## Density of states near the Fermi level, mean nearest-neighbour distance and work function, films with (001) faces

This table gives 11 films with (001) faces with their density of states near the Fermi level, mean nearest-neighbour distance and work function, calculated in CP2K with optB88-vdW.

```
crystal	crystal structure	film	DOS within 0.2 eV of the Fermi level (states/eV per atom)	mean nearest-neighbour distance (Å)	work function (eV)
HfTiNi2(001)	–	8 Å, Ti at the surface	1.07	2.4842	4.27
TiGe2(001)	Fddd	10.9 Å	0.84	2.6224	4.37
HfNi(001)	–	8 Å, Hf at the surface	0.84	2.5748	4.26
ZrHfNi2(001)	–	8 Å, Zr at the surface	0.82	2.5856	4.16
KVSe2(001)	C2/c	10.4 Å	0.75	2.5696	4.15
RuO2(001)	rutile	7.7 Å	0.52	1.9044	4.71
PdSi(001)	Pnma	9.1 Å	0.48	2.4447	4.73
NiSi(001)	–	11 Å, Ni at the surface	0.39	2.2813	4.83
HfNi3Si4(001)	–	11 Å, Hf at the surface	0.36	2.3441	4.57
Ni3IrSi4(001)	–	11 Å, Ir at the surface	0.36	2.2991	4.98
Al2CuAg2(001)	–	9 Å, Ag at the surface	0.30	2.6276	4.44
```

Crystals with a larger mean nearest-neighbour distance mostly have a smaller work function, with some exceptions. Compare Al2CuAg2(001) and KVSe2(001). Al2CuAg2(001) has a larger mean nearest-neighbour distance (2.6276 Å vs 2.5696 Å), but its work function is larger: 4.44 eV vs 4.15 eV. The work function of Ni3IrSi4(001), 4.98 eV, is the largest in the table. That of KVSe2(001), 4.15 eV, is the smallest.